The formation energy and mean nearest-neighbour distance in this table were calculated for 10 crystals of space group P4/nmm with PBEsol. The calculations were run in VASP.

```
crystal   formation energy (eV/atom)  mean nearest-neighbour distance (Å)
LaFeSi                       −0.6387                                 2.53
Sb2PClO                      −0.6524                                 2.55
Sb2PBrO                      −0.6156                                 2.57
Sb2PIO                       −0.5412                                 2.58
LiAgSe                       −0.5598                                 2.59
LaMnSi                       −0.5178                                 2.60
HfAuSiP                      −0.5149                                 2.65
LiAl2Ag2                      0.0010                                 2.65
YTiSi                        −0.7137                                 2.76
LaS2                         −1.8631                                 2.88
```

The formation energy is highest for LiAl2Ag2 and lowest for LaS2, with values of 0.0010 eV/atom and −1.8631 eV/atom. In this table, the mean nearest-neighbour distance and the formation energy show no clear relation to each other.